### Table of ionisation energy and minimum direct gap for films with (100) faces

We calculated the ionisation energy and minimum direct gap of 17 films with (100) faces. The method was HSE06@PBE, and the program was GPAW 26.7.0. The crystal structures were relaxed beforehand with PBEsol.

| crystal | crystal structure | film | ionisation energy (eV) | minimum direct gap (eV) |
|---|---|---|---|---|
| SiO2(100) | Pna2_1 | 5.1 Å | 9.8 | 7.501 |
| Al3GaO6(100) | – | 12 Å, Ga at the surface | 8.5 | 5.608 |
| HfO2(100) | Pca2_1 | 10.4 Å | 8.4 | 5.985 |
| Al2O3(100) | – | 12 Å, Al at the surface | 8.3 | 6.361 |
| YTaO4(100) | P2_1 | 15.3 Å | 8.0 | 4.801 |
| LiZnPS4(100) | I-4 | 11.4 Å | 7.0 | 3.907 |
| ZnCd2SeS2(100) | Imm2 | 8.1 Å | 6.6 | 2.728 |
| Ag2GeS3(100) | Cmc2_1 | 17.5 Å | 6.3 | 1.927 |
| GaInS2(100) | Pmn2_1 | 9.4 Å | 6.3 | 2.136 |
| Na2CdSnTe4(100) | I-42m | 4.1 Å | 6.0 | 2.220 |
| AlGa2In3P6(100) | C2 | 12.0 Å | 5.8 | 1.913 |
| BaIF(100) | P4/nmm | 11.5 Å | 5.8 | 4.519 |
| Ga3SbAs2(100) | Imm2 | 8.2 Å | 5.1 | 1.614 |
| Si3GeSn2(100) | Imm2 | 8.2 Å, H-capped | 4.8 | 1.510 |
| RbLiS(100) | P4/nmm | 8.7 Å | 4.4 | 3.147 |
| CdPb3Te4(100) | C2/m | 21.9 Å | 4.3 | 1.113 |
| BaLiGaP2(100) | I-4m2 | 7.9 Å | 4.2 | 1.071 |

Crystals with a larger minimum direct gap mostly have a higher ionisation energy as well. There are exceptions. Ag2GeS3(100) and RbLiS(100) are a counterexample. With 3.147 eV against 1.927 eV, RbLiS(100) has the larger minimum direct gap. But its ionisation energy is lower: 4.4 eV, against 6.3 eV for Ag2GeS3(100).

The same happens with BaIF(100) and ZnCd2SeS2(100). Here BaIF(100) has the larger minimum direct gap (4.519 eV, while ZnCd2SeS2(100) has 2.728 eV). Still, BaIF(100) has the lower ionisation energy: 5.8 eV against 6.6 eV. Group the crystals that contain oxygen. There are 5 of them, with a mean minimum direct gap of 6.051 eV. The others average 2.317 eV.